The table holds calculated shear modulus, formation energy and Poisson's ratio. It covers 8 crystals of three elements. The calculations used PET-OMat-S in UPET.

| crystal | structure | shear modulus (GPa) | formation energy (eV/atom) | Poisson's ratio |
|---|---|---|---|---|
| Ag4Pt3Ir | P-6m2 | 57 | 0.0750 | 0.35 |
| PdW2B2 | Immm | 120 | −0.1752 | 0.32 |
| BaZn3Ga | I4mm | 18 | −0.2617 | 0.31 |
| MnNi6Sn | Fm-3m | 76 | −0.1171 | 0.30 |
| ZrSi2N3 | P-3m1 | 137 | −0.5752 | 0.24 |
| GdScSi2 | Amm2 | 55 | −0.7684 | 0.24 |
| GdYP2 | R-3m | 51 | −1.6382 | 0.23 |
| Li18Si3Ge5 | P3m1 | 27 | −0.3119 | 0.20 |

The formation energy ranges from −1.6382 eV/atom for GdYP2 to 0.0750 eV/atom for Ag4Pt3Ir. As a rule, the Poisson's ratio is higher where the formation energy is higher. The rule is not strict. Compare Li18Si3Ge5 and GdScSi2. The formation energy of Li18Si3Ge5 is higher: −0.3119 eV/atom against −0.7684 eV/atom. But its Poisson's ratio is lower: 0.20 against 0.24.